## Crystals that contain iodine: band gaps

I ran GLLB-SC calculations in GPAW 26.7.0 on 17 crystals that contain iodine, and the table below collects their band gaps. All calculations start from structures relaxed with r2SCAN+D3(BJ). I took the mean atomic mass from the formula, not from the calculations.

```json
[
  {"crystal": "BiI", "structure": "C2/m", "mean atomic mass (u)": 167.94, "band gap (eV)": 1.3},
  {"crystal": "BiTeI", "structure": "P3m1", "mean atomic mass (u)": 154.49, "band gap (eV)": 2.1},
  {"crystal": "PbI2", "structure": "P6_3mc", "mean atomic mass (u)": 153.67, "band gap (eV)": 3.8},
  {"crystal": "PbI2", "structure": "P3m1", "mean atomic mass (u)": 153.67, "band gap (eV)": 3.8},
  {"crystal": "BaI2", "structure": "P-62m", "mean atomic mass (u)": 130.38, "band gap (eV)": 5.4},
  {"crystal": "BaI2", "structure": "CdI2 type", "mean atomic mass (u)": 130.38, "band gap (eV)": 6.3},
  {"crystal": "TeI", "structure": "Aea2", "mean atomic mass (u)": 127.25, "band gap (eV)": 1.6},
  {"crystal": "TeI2", "structure": "rutile", "mean atomic mass (u)": 127.13, "band gap (eV)": 1.5},
  {"crystal": "SbI3", "structure": "P6_3", "mean atomic mass (u)": 125.62, "band gap (eV)": 2.7},
  {"crystal": "SbI3", "structure": "R-3", "mean atomic mass (u)": 125.62, "band gap (eV)": 3.2},
  {"crystal": "SbTeI", "structure": "P2_1/c", "mean atomic mass (u)": 125.42, "band gap (eV)": 1.7},
  {"crystal": "SnI4", "structure": "P-43m", "mean atomic mass (u)": 125.26, "band gap (eV)": 2.1},
  {"crystal": "InTeI", "structure": "P2_1/c", "mean atomic mass (u)": 123.11, "band gap (eV)": 1.9},
  {"crystal": "BiSI", "structure": "Pnma", "mean atomic mass (u)": 122.65, "band gap (eV)": 3.2},
  {"crystal": "ZrI4", "structure": "P2/c", "mean atomic mass (u)": 119.76, "band gap (eV)": 3.1},
  {"crystal": "Ag2IBr", "structure": "P6_3mc", "mean atomic mass (u)": 105.64, "band gap (eV)": 2.2},
  {"crystal": "MgI2", "structure": "CdI2 type", "mean atomic mass (u)": 92.70, "band gap (eV)": 6.0}
]
```

For band gap, the range runs from 1.3 eV for BiI up to 6.3 eV for BaI2 (CdI2 type). I find no clear link between the band gap and the mean atomic mass for these crystals.